### Crystals of space group R-3 and their band gap and volume per atom

The calculations cover 14 crystals of space group R-3. They were run with PBE in VASP 6.6.1. The table collects the resulting band gap and volume per atom.

| crystal | band gap (eV) | volume per atom (Å³) |
|---|---|---|
| Sn | 0.0 | 32.137 |
| ScNbTe3 | 0.0 | 27.598 |
| AlGaSe3 | 0.0 | 21.732 |
| MgCdC2S6 | 0.9 | 19.750 |
| Mo6SnS8 | 0.0 | 18.852 |
| Si | 0.0 | 18.209 |
| LiPtF6 | 0.0 | 13.230 |
| La2GaFeO6 | 0.4 | 12.336 |
| Ba2MgB6O12 | 5.2 | 11.998 |
| HfCoO3 | 0.3 | 11.632 |
| NbCu2SbO6 | 0.4 | 11.334 |
| ZnHgC2O6 | 1.7 | 11.275 |
| K2SnH6O6 | 3.6 | 10.987 |
| AlCuC2O6 | 1.5 | 9.494 |

The largest volume per atom in the table is that of Sn. The smallest is that of AlCuC2O6. Crystals with a larger band gap mostly have a smaller volume per atom. This is a tendency, not a strict rule.

Compare MgCdC2S6 with LiPtF6. The band gap of MgCdC2S6 is larger, 0.9 eV against 0.0 eV. But the volume per atom of MgCdC2S6 is larger, 19.750 Å³ against 13.230 Å³. The mean volume per atom is 11.294 Å³ for the 7 crystals that contain oxygen. It is 21.644 Å³ for the others. With PBE, calculated volumes usually exceed measured ones a little. The densities are then a little too low.